Crystals that contain germanium: computed formation energy, density and volume per atom

We calculate the formation energy, density and volume per atom of 14 crystals that contain germanium with PBEsol, using GPAW, and collect the results in the table below.

| crystal | formation energy (eV/atom) | density (g/cm³) | volume per atom (Å³) |
|---|---|---|---|
| Pd2Ir2Si3Ge (Pm) | -0.63 | 10.601 | 14.766 |
| ZrCo6PtGe5 (P-6m2) | -0.31 | 9.890 | 12.956 |
| GePb (NiAs type) | 0.27 | 9.129 | 25.451 |
| Co2SiGe (P2_1) | -0.48 | 8.026 | 11.306 |
| ZrFe2Ge2 (I4/mmm) | -0.42 | 7.958 | 14.530 |
| CdAuGe8 (Cmmm) | 0.16 | 7.211 | 20.504 |
| YTaSiGeO8 (I-4) | -2.73 | 6.715 | 10.273 |
| Zr2SiGe (Pmn2_1) | -0.96 | 6.609 | 17.786 |
| Ge2SnC (R3m) | 0.48 | 5.941 | 19.284 |
| Ge3As4 (Fd-3m) | 0.23 | 5.560 | 22.084 |
| Ge5Sn (P3m1) | 0.04 | 5.369 | 24.837 |
| Si3Ge3C2 (P3m1) | 0.44 | 4.465 | 15.161 |
| Si3Ge3N8 (Pm) | -0.64 | 4.264 | 11.521 |
| Si4Ge3Sn (Pm) | 0.07 | 4.114 | 22.648 |

The largest value of the volume per atom belongs to GePb (25.451 Å³) and the smallest to YTaSiGeO8 (10.273 Å³). Crystals with a higher formation energy mostly have a larger volume per atom as well. Si3Ge3C2 departs from this tendency. Its formation energy is higher than that of Ge5Sn (0.44 eV/atom against 0.04 eV/atom), but its volume per atom is smaller (15.161 Å³ against 24.837 Å³). For the 3 crystals that contain tin, the mean volume per atom is 22.256 Å³, compared with 16.031 Å³ for the rest. Whether each crystal can be made lies outside what these calculations show, and some exist only on paper.